**Computed work function and density of states near the Fermi level of films with (10-11) faces**

For 11 films with (10-11) faces we compute the work function and density of states near the Fermi level with r2SCAN in VASP 6.6.1. The table gives the values. The structures come from a prior relaxation with PBEsol.

| crystal | crystal structure | film | work function (eV) | DOS within 0.2 eV of the Fermi level (states/eV per atom) |
|---|---|---|---|---|
| PdIr(10-11) | R-3m | 4.7 Å | 5.209 | 1.29 |
| CrB2(10-11) | P6/mmm | 3.9 Å | 5.175 | 0.34 |
| Re(10-11) | hcp | 10.5 Å | 5.016 | 0.90 |
| Hf5V2B14(10-11) | – | 15 Å, V at the surface | 4.823 | 0.20 |
| Cd2Ag4Pd21(10-11) | – | 11 Å, Cd at the surface | 4.640 | 1.23 |
| FeNi(10-11) | R-3m | 4.3 Å | 4.575 | 0.94 |
| Zr2TaB6(10-11) | – | 13 Å, Ta at the surface | 4.524 | 0.15 |
| SnP3(10-11) | R-3m | 5.4 Å | 4.100 | 0.27 |
| CaSi2(10-11) | R-3m | 19.4 Å | 3.947 | 0.31 |
| Y(10-11) | hcp | 10.9 Å | 3.220 | 2.01 |
| Ca2P(10-11) | R-3m | 14.2 Å | 2.537 | 0.46 |

PdIr(10-11) gives the largest work function, 5.209 eV. At the other end, Ca2P(10-11) gives 2.537 eV. We find no clear connection between the density of states near the Fermi level and the work function here.